### Computed band gaps across crystals that contain oxygen

This table gathers calculated values of band gaps for 16 crystals that contain oxygen. The calculations used LDA and were run in GPAW 26.7.0. Structural relaxation was done separately, with PBE. The mean atomic mass comes from the formula alone and needs no calculation.

```
crystal              mean atomic mass (u)  band gap (eV)
AlH3O3 (P2_12_12_1)                    11           5.50
Si3SnO8 (Cmmm)                         28           3.02
SiGeO4 (Cmmm)                          27           2.60
SnSiO4 (F222)                          35           2.37
BaSrHfTiO6 (F-43m)                     55           2.33
TiO2 (Pbca)                            27           2.17
Hf3GeO8 (P2/m)                         61           2.08
CdAs2O6 (P-31m)                        40           1.74
KLaTaBiO6 (P4mm)                       66           1.59
Hf2TeSO10 (Pmc2_1)                     48           1.55
CoPtO2 (R-3m)                          72           0.00
GaCuO2 (P3m1)                          41           0.00
Ba2TiRuO6 (P4/mmm)                     52           0.00
In2CdSnO6 (P-6m2)                      56           0.00
TaNbO4 (Cmmm)                          56           0.00
HfWO4 (P2_1)                           71           0.00
```

The mean atomic mass hardly separates BaSrHfTiO6 (55 u) from In2CdSnO6 (56 u), whereas the band gap does (2.33 eV versus 0.00 eV). The mean atomic mass and the band gap broadly move in opposite directions: where the mean atomic mass is higher, the band gap is mostly smaller. The trend does not hold for Hf3GeO8 and GaCuO2. Although Hf3GeO8 has the higher mean atomic mass (61 u versus 41 u), its band gap of 2.08 eV is larger than the 0.00 eV of GaCuO2. The mean band gap comes to 2.66 eV across the 3 crystals that contain silicon, and to 1.30 eV across the others.